Calculated mean nearest-neighbour distance and density of crystals that contain titanium

For 9 crystals that contain titanium, the mean nearest-neighbour distance and density have been calculated with r2SCAN, using GPAW 26.7.0. The results are collected in the table below.

```
crystal,structure,mean nearest-neighbour distance (Å),density (g/cm³)
TiVF6,Fm-3m,1.91,2.96
ZrTi2N3,P2/m,2.16,6.07
TiNb3Al2Ru6,P-3m1,2.66,9.24
Ti3In,P6_3/mmc,2.93,5.98
TiCl2,fluorite,2.71,3.21
ZrTiSi2,Pmn2_1,2.54,4.99
TiNi3,Cu3Au type,2.53,8.14
TiNbW2O8,Pmmm,1.98,7.93
TiBe12,I4/mmm,2.16,2.31
```

A comparison of density and mean nearest-neighbour distance across the table reveals no clear trend. The highest density in the table belongs to TiNb3Al2Ru6 (9.24 g/cm³), the lowest to TiBe12 (2.31 g/cm³).